This page gathers electron affinity, minimum direct gap and surface energy for 11 films with (010) faces that contain sulfur. None of these numbers are measured. They come from PBEsol calculations run in Quantum ESPRESSO 7.5.

```
crystal          crystal structure    film  electron affinity (eV)  minimum direct gap (eV)  surface energy (J/m²)
ZnHg2Te2S(010)                Imm2   6.6 Å                    4.33                     0.53                   0.26
Pb5SeS4(010)                  Immm   8.9 Å                    3.63                     0.80                   0.29
Cd2SeS(010)                 Pmc2_1  14.6 Å                    4.65                     1.02                   0.33
GaBSO2(010)                   Ima2  18.0 Å                    5.03                     1.21                   0.47
As2Te2S(010)                    Cm   3.9 Å                    4.16                     1.25                   0.14
ZnCd2SeS2(010)                Imm2  12.2 Å                    4.32                     1.40                   0.44
AgPS3(010)                    C2/m  10.1 Å                    3.92                     1.63                   0.26
ZnCd3Se2S2(010)                 Cm   8.3 Å                    4.16                     1.80                   0.34
Zn2SeS(010)                     Cm   5.8 Å                    3.53                     2.48                   0.44
KHS(010)                    P2_1/m   7.3 Å                    1.74                     3.07                   0.23
SrSO3(010)                  P2_1/m   5.3 Å                    1.58                     4.54                   0.53
```

SrSO3(010) comes out on top in minimum direct gap, at 4.54 eV, while ZnHg2Te2S(010) sits at the bottom with 0.53 eV. On the whole, a larger electron affinity goes with a smaller minimum direct gap in this table. Expect some exceptions. Not every pair follows this. For ZnCd2SeS2(010) the electron affinity is 4.32 eV and the minimum direct gap is 1.40 eV. For Pb5SeS4(010) they are 3.63 eV and 0.80 eV. So the larger electron affinity here comes with the larger minimum direct gap.